I calculated the minimum optical phonon frequency, elastic constant C12, Young's modulus and elastic constant C44 for 8 crystals of three elements with PET-OMat-S+D3(BJ), using UPET 0.3.1, and put the results in the table below.

```
crystal          min. optical phonon at Γ (cm⁻¹)  C12 (GPa)  Young's modulus (GPa)  C44 (GPa)
HgCdTe2 (P3m1)                                21         36                     34         11
CsZnP (P-6m2)                                 60         31                     53         11
HfSiC2 (R3m)                                 122         94                    127         12
As2Te2S (R-3m)                                51         28                     63         14
BiSbSe2 (P3m1)                                18         24                     47         25
Au3SbS3 (R3c)                                 36         30                     46         26
GaIn5P6 (P-4m2)                               47         29                     85         44
YSc2N3 (P-3m1)                               152         94                    342        145
```

The highest Young's modulus here belongs to YSc2N3, at 342 GPa. The lowest Young's modulus belongs to HgCdTe2, at 34 GPa. Crystals with a higher Young's modulus mostly have a higher minimum optical phonon frequency as well, though not in every case. GaIn5P6 and CsZnP go against it. The Young's modulus of GaIn5P6 is higher than that of CsZnP (85 GPa and 53 GPa), but the minimum optical phonon frequency of GaIn5P6 is lower: 47 cm⁻¹ compared with 60 cm⁻¹.